## A table of band gaps for crystals of two elements

We calculated the band gaps for 8 crystals of two elements and collected the results in the table below. The method was HSE06+D3(BJ), and the program was the unnamed code. We did not relax the structures in this step. They had already been relaxed with PBEsol. The mean atomic mass in the table was not a result of the calculations. It followed directly from the chemical formula.

\begin{tabular}{lrrr}
\hline
crystal & structure & band gap (eV) & mean atomic mass (u) \\
\hline
InN & wurtzite & 0.71 & 64.4 \\
K2Se3 & Cmc2\_1 & 1.41 & 63.0 \\
InS & Pnnm & 1.62 & 73.4 \\
Nb2O5 & C2/c & 4.04 & 38.0 \\
Ga2O3 & C2/m & 4.12 & 37.5 \\
Al2O3 & R3m & 5.94 & 20.4 \\
SiO2 & P3\_121 & 7.67 & 20.0 \\
Al2O3 & R-3 & 7.76 & 20.4 \\
\hline
\end{tabular}

- The largest band gap in the table belonged to Al2O3 (R-3), with 7.76 eV, and the smallest to InN, with 0.71 eV.
- The mean atomic mass and the band gap tended to move in opposite directions. Crystals whose mean atomic mass was higher mostly had a band gap that was smaller.
- Not all crystals followed this. Compared with InN, InS had a higher mean atomic mass, 73.4 u against 64.4 u, and still a larger band gap, 1.62 eV against 0.71 eV.
- Among the crystals, 5 contain oxygen. Their mean band gap was 5.91 eV, while the others had a mean band gap of 1.25 eV.